SevenNet-l3i5 calculations in SevenNet supplied the density, maximum zone-centre phonon frequency without LO shift and mean nearest-neighbour distance of the 7 crystals of space group Amm2 in the following table.

```
crystal    density (g/cm³)  max. phonon at Γ, no LO shift (cm⁻¹)  mean nearest-neighbour distance (Å)
Mg2ZrTiO6             3.36                                860.90                                1.938
KYTi2O6               4.37                                749.84                                2.022
In4SbP3               4.83                                312.55                                2.620
BaCaZr2O6             5.09                                741.56                                2.165
ZrGe2SnO6             5.22                                786.41                                2.044
TaPb2BiO6             8.32                                786.34                                2.071
Co2NiPt              12.68                                259.89                                2.507
```

The maximum zone-centre phonon frequency without LO shift and the mean nearest-neighbour distance broadly run against each other: crystals whose maximum zone-centre phonon frequency without LO shift is higher mostly have a smaller mean nearest-neighbour distance. A departure from this is found for In4SbP3 and Co2NiPt. Although the maximum zone-centre phonon frequency without LO shift of In4SbP3 is higher (312.55 cm⁻¹ versus 259.89 cm⁻¹), its mean nearest-neighbour distance is larger (2.620 Å versus 2.507 Å). Of the crystals in the table, In4SbP3 has the largest mean nearest-neighbour distance, at 2.620 Å, and Mg2ZrTiO6 the smallest, at 1.938 Å.